The following table gives net spin moment per atom and volume per atom for 10 crystals of space group P1. These are calculated values, obtained with VASP 6.6.1 at the PBE+U level. Unlike the other columns, the mean atomic mass is fixed by the formula and not calculated.

| crystal | net moment per atom (μB) | mean atomic mass (u) | volume per atom (Å³) |
|---|---|---|---|
| K14Fe2O9 | 0.000 | 32 | 22.80 |
| Ba3Sr2V5O14 | 0.292 | 44 | 14.57 |
| Ba3NbV2O9 | 0.200 | 50 | 14.01 |
| Ba6TiV5O18 | 0.167 | 47 | 13.42 |
| Na2CrGe3O9 | 0.133 | 31 | 13.10 |
| CoBi2O6 | 0.181 | 64 | 13.05 |
| CaMn2Si2O8 | 0.615 | 26 | 12.96 |
| Sr2YV3O9 | 0.133 | 37 | 12.16 |
| MgV7O12 | 0.150 | 29 | 10.79 |
| Fe6MoO12 | 0.000 | 33 | 10.60 |

The volume per atom and the net spin moment per atom do not appear to be related in any consistent way here.